### The mean nearest-neighbour distance and density of crystals of space group R3m that contain tin

We calculated the mean nearest-neighbour distance and density of 17 crystals of space group R3m that contain tin. The method was PET-OMat-S, and the program was UPET. The results fill the table below. The mean atomic mass is not a calculated result. It follows directly from each formula.

| crystal | mean nearest-neighbour distance (Å) | density (g/cm³) | mean atomic mass (u) |
|---|---|---|---|
| NiCuAgSn | 2.61 | 9.3 | 87.20 |
| CuSnTeSe | 2.78 | 6.9 | 97.21 |
| GeSnC12 | 1.62 | 5.0 | 23.96 |
| SiSn2C | 2.17 | 5.3 | 69.38 |
| SnPb4Te4Se | 3.18 | 7.5 | 153.69 |
| Si6GeSn | 2.42 | 3.3 | 44.98 |
| SiGeSn3C3 | 2.11 | 5.9 | 61.61 |
| SiGeSn2 | 2.65 | 4.8 | 84.53 |
| CdCu3SiSnO8 | 1.88 | 5.9 | 41.27 |
| AgSnTeSe | 2.91 | 6.9 | 108.29 |
| Ge3Sn | 2.55 | 5.2 | 84.15 |
| Si3Ge3Sn2 | 2.48 | 4.4 | 67.45 |
| AuSnTeSe | 2.89 | 8.4 | 130.56 |
| Ge5Sn2Pb | 2.62 | 5.8 | 100.97 |
| Si4Ge2SnC3 | 2.02 | 4.4 | 41.23 |
| Si2Ge5Sn | 2.47 | 4.6 | 67.25 |
| HfGeSnC | 2.33 | 7.5 | 95.46 |

The density ranges from 3.3 g/cm³ for Si6GeSn up to 9.3 g/cm³ for NiCuAgSn. The density and the mean atomic mass tend to rise together. Where the density is higher, the mean atomic mass is usually higher too. CdCu3SiSnO8 and SiGeSn2 go against the trend. The density is 5.9 g/cm³ for CdCu3SiSnO8 and 4.8 g/cm³ for SiGeSn2. But the mean atomic mass is 41.27 u for CdCu3SiSnO8 and 84.53 u for SiGeSn2, so it is lower for CdCu3SiSnO8. Why is SiGeSn2 less dense than CdCu3SiSnO8, when its atoms are heavier? They take up more room: 28.996 Å³ per atom against 11.665 Å³. That extra room more than makes up for the extra mass. CdCu3SiSnO8 and Ge5Sn2Pb nearly match in density (5.9 g/cm³ and 5.8 g/cm³). Their mean atomic mass values, 41.27 u and 100.97 u, are far apart. 8 crystals in the table contain silicon. Their mean density is 4.8 g/cm³. For the rest, it is 6.9 g/cm³.

One caution applies. Some of these crystals exist only on paper, and calculations like these do not reveal which ones can be made.